The table lists 9 crystals that contain boron together with their volume per atom and density, as calculated with LDA in VASP. We did not calculate the mean atomic mass. It is simply worked out from the formula.

```
crystal	volume per atom (Å³)	mean atomic mass (u)	density (g/cm³)
Al2BAsP2 (P3m1)	17.9	34	3.11
AlB2N3 (P6_3mc)	7.3	15	3.46
GaBN2 (P-62m)	10.9	27	4.15
Al2Ga3BN6 (Cm)	9.9	30	5.01
KCu2BN2 (I4/mmm)	11.2	34	5.08
LiBTe2 (P3m1)	22.1	68	5.12
In2BAsP2 (Imm2)	20.3	63	5.14
LaB4C2 (P4/mmm)	9.1	29	5.37
In2B2As3P (R3m)	19.2	63	5.48
```

As a rough rule here, the higher the mean atomic mass, the larger the volume per atom. Al2Ga3BN6 and GaBN2 go against this. The mean atomic mass of Al2Ga3BN6 is higher (30 u versus 27 u), but its volume per atom, 9.9 Å³, is smaller than the 10.9 Å³ of GaBN2. The 4 crystals that contain nitrogen have a mean volume per atom of 9.8 Å³, compared with 17.7 Å³ for the rest.